### Comparing elastic constant C11, elastic constant C44 and bulk modulus across crystals of space group Fm-3m

For this part of the report we calculated the elastic constant C11, elastic constant C44 and bulk modulus of 16 crystals of space group Fm-3m using SevenNet-0 in SevenNet, and the results are collected in the table. Only the mean atomic mass is not a calculated result here. It follows from the formula alone.

| crystal | C11 (GPa) | C44 (GPa) | bulk modulus (GPa) | mean atomic mass (u) |
|---|---|---|---|---|
| Li3P | 40.4 | 58 | 36 | 12.9 |
| K2LiAlF6 | 67.4 | 39 | 50 | 22.6 |
| Li3As | 54.6 | 40 | 46 | 23.9 |
| Ca6TiO8 | 180.1 | 64 | 102 | 27.8 |
| CaTi2SnO6 | 300.9 | 84 | 174 | 35.1 |
| Li3Sb | 46.1 | 29 | 39 | 35.6 |
| Sr2CuAsO6 | 156.3 | 77 | 119 | 41.0 |
| Cs2SiF6 | 18.4 | 5 | 14 | 45.3 |
| NbVAg2O6 | 287.8 | 42 | 181 | 45.6 |
| La2AlFeO6 | 283.0 | 86 | 169 | 45.7 |
| BaSrZr2O6 | 298.2 | 76 | 155 | 50.3 |
| BaSrRu2O6 | 196.2 | 63 | 142 | 52.3 |
| Li3Bi | 33.4 | 15 | 29 | 57.4 |
| ScPb2SbO6 | 257.2 | 69 | 146 | 67.7 |
| TaAlPb2O6 | 258.4 | 97 | 175 | 71.8 |
| NiW3 | 303.5 | 97 | 289 | 152.6 |

Crystals with a higher bulk modulus mostly also have a higher elastic constant C11. One case that goes against this is TaAlPb2O6 compared with BaSrZr2O6. With a bulk modulus of 175 GPa against 155 GPa, TaAlPb2O6 has the higher bulk modulus, but its elastic constant C11 of 258.4 GPa is lower than the 298.2 GPa of BaSrZr2O6. Along Li3P 36 GPa, Li3As 46 GPa, Li3Sb 39 GPa, Li3Bi 29 GPa, where one element moves down its group of the periodic table, the bulk modulus changes direction rather than rising or falling throughout.